The table lists formation energy, static permittivity and refractive index for 7 crystals of space group I-4m2, all calculated with PBEsol in VASP 6.6.1.

```
crystal	formation energy (eV/atom)	static relative permittivity	long-wavelength refractive index
Al2GaAs2P	-0.4308	12.4	3.2
MgZn2O3	-1.8874	8.3	2.1
Th2SiGeO8	-3.1681	13.5	2.0
Al5As3P2	-0.4843	11.1	3.0
ScAl2N3	-1.4940	10.3	2.4
ZrHfSi2O8	-3.2912	12.2	2.0
Al2GaAsP2	-0.4607	11.7	3.1
```

The formation energy is highest for Al2GaAs2P (-0.4308 eV/atom) and lowest for ZrHfSi2O8 (-3.2912 eV/atom). In most cases, the refractive index is higher where the formation energy is higher. Taking the 3 crystals that contain oxygen as one group, their mean formation energy is -2.7822 eV/atom, against -0.7175 eV/atom for the rest.